## Values of band gap and mean nearest-neighbour distance calculated for crystals of space group P3m1 that contain nitrogen

Listed below are the band gap and mean nearest-neighbour distance of 7 crystals of space group P3m1 that contain nitrogen, as calculated with r2SCAN-L using VASP. Mean atomic masses were obtained from the chemical formulas rather than from the calculations.

| crystal | band gap (eV) | mean nearest-neighbour distance (Å) | mean atomic mass (u) |
|---|---|---|---|
| MgHfN2 | 2.7 | 2.0685 | 57.70 |
| MgZrN2 | 2.4 | 2.0800 | 35.89 |
| MgTiN2 | 1.7 | 2.0198 | 25.05 |
| Ta2WMoN4 | 0.0 | 2.1852 | 87.21 |
| Al4PN3 | 0.0 | 1.9413 | 22.62 |
| In4PN3 | 0.0 | 2.2169 | 66.53 |
| B4PN3 | 0.0 | 1.6134 | 14.53 |

With 2.2169 Å, In4PN3 has the largest mean nearest-neighbour distance of all crystals in the table, whereas the mean nearest-neighbour distance of B4PN3 is smallest, at 1.6134 Å. Where the mean atomic mass is higher, the mean nearest-neighbour distance is mostly larger too. One deviation from the trend is found when MgHfN2 is compared with MgZrN2: with a higher mean atomic mass (57.70 u against 35.89 u), MgHfN2 nevertheless has a mean nearest-neighbour distance that is smaller (2.0685 Å against 2.0800 Å).